This table contains calculated values of effective hole mass and minimum direct gap for 15 crystals that contain oxygen. The calculations used r2SCAN and were carried out in GPAW. The geometries are those obtained from an earlier relaxation with PBEsol.

| crystal | structure | hole mass (mₑ) | minimum direct gap (eV) |
|---|---|---|---|
| Bi2SeO2 | I4/mmm | 0.5 | 1.906 |
| ScGaO3 | R3m | 0.7 | 2.608 |
| TiSnPb2O6 | R3m | 0.7 | 3.136 |
| CsInO2 | P6_3/mmc | 1.0 | 2.758 |
| MgO | wurtzite | 1.1 | 4.193 |
| YAlO3 | P6_3/mmc | 1.2 | 4.745 |
| Al2O3 | R-3c | 1.2 | 7.063 |
| LuGa3O6 | Cm | 1.3 | 2.877 |
| BaCaTi2O6 | P4mm | 1.4 | 2.764 |
| TiO2 | I4_1/amd | 1.5 | 2.901 |
| Ta2ZnO6 | P4_2/mnm | 1.9 | 3.435 |
| Y3TaO7 | C222_1 | 1.9 | 4.275 |
| Li2BiSbO6 | R3 | 2.1 | 1.677 |
| Na2MoSnO6 | R-3 | 3.1 | 2.775 |
| Na2SnTeO6 | R-3 | 3.3 | 1.772 |

Minimum direct gap and effective hole mass do not follow each other in any evident way here. The largest effective hole mass in the table belongs to Na2SnTeO6 (3.3 mₑ), the smallest to Bi2SeO2 (0.5 mₑ). Of the crystals in the table, 3 contain tin. Their mean effective hole mass is 2.4 mₑ, compared with 1.3 mₑ for the others.